Computed surface energy and mean nearest-neighbour distance of films with (10-10) faces

The table below lists surface energy and mean nearest-neighbour distance for 9 films with (10-10) faces. These are calculated values, obtained with EAM using LAMMPS.

| crystal | crystal structure | film | surface energy (J/m²) | mean nearest-neighbour distance (Å) |
|---|---|---|---|---|
| AlNi(10-10) | R-3m | 8.7 Å | 1.69 | 2.4237 |
| TaCo2(10-10) | P6_3/mmc | 12.2 Å | 2.35 | 2.4738 |
| NiPd(10-10) | R-3m | 4.7 Å | 1.70 | 2.4878 |
| Al3Cu(10-10) | P-3m1 | 7.3 Å | 0.94 | 2.5712 |
| W2Mo(10-10) | CdI2 type | 3.9 Å | 3.02 | 2.6167 |
| AuPd(10-10) | R-3m | 4.1 Å | 1.38 | 2.6926 |
| ZrAl2(10-10) | P6_3/mmc | 13.7 Å | 1.16 | 2.7796 |
| MgAl(10-10) | R-3m | 5.3 Å | 0.76 | 2.8469 |
| Ag(10-10) | hcp | 12.4 Å | 0.66 | 2.8643 |

W2Mo(10-10) has the highest surface energy, at 3.02 J/m², while Ag(10-10) has the lowest, at 0.66 J/m². On the whole, the surface energy goes down as the mean nearest-neighbour distance goes up: where the mean nearest-neighbour distance is larger, the surface energy is usually lower. W2Mo(10-10) goes against this. Its mean nearest-neighbour distance is larger than that of AlNi(10-10) (2.6167 Å against 2.4237 Å), yet its surface energy is higher (3.02 J/m² against 1.69 J/m²). If you take only the 4 crystals that contain aluminium, their mean surface energy is 1.14 J/m². For the others it is 1.82 J/m².